## Crystals that contain copper: density and mean nearest-neighbour distance

This table holds density and mean nearest-neighbour distance of 9 crystals that contain copper. None of it is measured. I calculated everything with PBE in SIESTA. The mean atomic mass follows from the formula alone.

| crystal | structure | density (g/cm³) | mean atomic mass (u) | mean nearest-neighbour distance (Å) |
|---|---|---|---|---|
| CuAu3 | Cu3Au type | 16.292 | 164 | 2.87 |
| InCu3 | Cu3Au type | 8.678 | 76 | 2.74 |
| ZnCu | CsCl type | 8.274 | 64 | 2.56 |
| SrScCu10 | P6/mmm | 7.027 | 64 | 2.56 |
| BaGaCu2 | R-3m | 5.961 | 84 | 2.70 |
| Cu2S | F-43m | 5.848 | 53 | 2.45 |
| Al3CoCu2 | Fmm2 | 5.361 | 44 | 2.46 |
| Al4CuRu | I422 | 4.849 | 45 | 2.57 |
| CaCuSO | Pmmm | 3.770 | 38 | 2.27 |

- A larger mean nearest-neighbour distance tends to go with a higher mean atomic mass, though not in every case.
- Al4CuRu and ZnCu go against this. Al4CuRu has the larger mean nearest-neighbour distance (2.57 Å against 2.56 Å), yet its mean atomic mass is lower: 45 u against 64 u.
- CuAu3 has the largest mean nearest-neighbour distance in the table, 2.87 Å. CaCuSO has the smallest, 2.27 Å.

I expect the PBE densities to be slightly low, since PBE usually gives volumes a bit larger than measured.